### Calculated mean nearest-neighbour distance and density of crystals of space group R-3m

Using SevenNet at the SevenNet-0 level, we calculated the mean nearest-neighbour distance and density of 20 crystals of space group R-3m. The results are tabulated below. The calculations do not produce the mean atomic mass, which is determined by the formula of each crystal.

```
crystal	mean nearest-neighbour distance (Å)	density (g/cm³)	mean atomic mass (u)
NaSbSe2	2.9486	4.72	75.7
CsMgBr3	2.9380	3.89	79.4
HgSbS2	2.8196	6.89	96.6
KInS2	2.8190	3.65	54.5
NaYS2	2.8034	3.17	44.0
Cs2LiInCl6	2.7965	3.36	60.0
CuW	2.6984	13.97	123.7
ScAuSe2	2.5090	6.05	100.0
MnFe2Ge	2.4695	8.57	59.8
InFe2Co4Ge	2.4325	8.90	66.9
CdSnF4	2.4057	5.59	51.2
InFe2Co4Si	2.3877	8.37	61.3
HfTiN2	2.1967	9.86	63.6
RuMoN2	2.1812	9.18	56.3
TaVC2	2.1499	10.43	64.0
Mg3Zn2O5	2.1328	4.77	28.4
Ti3Zn2O8	1.9674	4.45	31.0
CaNi4O8	1.9370	4.20	31.0
CuScO2	1.9158	4.47	35.1
GaIn3H12	1.8570	2.91	26.6
```

Crystals with a higher mean atomic mass generally have a larger mean nearest-neighbour distance as well, although the trend is not without exceptions. TaVC2 and NaYS2 go against this tendency. TaVC2 has the higher mean atomic mass (64.0 u against 44.0 u), yet its mean nearest-neighbour distance is smaller (2.1499 Å against 2.8034 Å). The largest mean nearest-neighbour distance in the table belongs to NaSbSe2, at 2.9486 Å, and the smallest to GaIn3H12, at 1.8570 Å.